All values in the following table come from r2SCAN+D3(BJ) calculations in VASP and give the effective hole mass and minimum direct gap of 6 sheets that contain germanium.

| crystal | form | hole mass (mₑ) | minimum direct gap (eV) |
|---|---|---|---|
| TiGeTe6 | 2 layers | 0.16 | 0.517 |
| GeSn3S8 | 2 layers | 0.42 | 1.535 |
| GeAs | 2 layers | 0.67 | 1.357 |
| GeP | 2 layers | 0.95 | 1.510 |
| GeAsSe | 3 layers | 1.20 | 2.091 |
| Ge3Sb2O9 | 2 layers | 1.96 | 4.213 |

The largest effective hole mass in the table belongs to Ge3Sb2O9 (1.96 mₑ), and the smallest to TiGeTe6 (0.16 mₑ). The minimum direct gap and the effective hole mass broadly move together here, with a larger minimum direct gap typically paired with a larger effective hole mass. The tendency does not hold for GeSn3S8 and GeAs. Although the minimum direct gap of GeSn3S8 is larger (1.535 eV against 1.357 eV), its effective hole mass is smaller than that of GeAs (0.42 mₑ against 0.67 mₑ).